The band gap and volume per atom given here for 16 crystals that contain sulfur came from r2SCAN+D3(BJ) calculations run in GPAW 26.7.0.

```
crystal      structure  band gap (eV)  volume per atom (Å³)
AsS           wurtzite           0.00                 24.00
TaNbTe2S2         P3m1           0.00                 23.22
ZrReTe2S2        P-6m2           0.00                 22.74
HfSnTe2S2         P2/m           0.00                 27.91
TaWS4            P-6m2           0.00                 18.67
ReMoTe2S2        P-6m2           0.00                 21.45
NbTeS            P-6m2           0.00                 22.69
MoSeS            P-6m2           0.62                 19.08
WMoSe3S           P3m1           0.76                 19.76
ZnS          NiAs type           0.79                 16.12
Sn2Se3S           P2/m           1.06                 25.36
BaS2            I4/mmm           1.61                 28.24
Mg3HgSe2S2        P3m1           1.69                 24.97
Ga4SeS3           P3m1           1.79                 22.34
Zn2SeS           P-4m2           2.26                 20.65
Hg3Bi2S2Cl8       C2/m           3.42                 26.56
```

The table showed no evident trend linking the volume per atom to the band gap. The 5 crystals that contain tellurium had a mean band gap of 0.00 eV, the others one of 1.27 eV.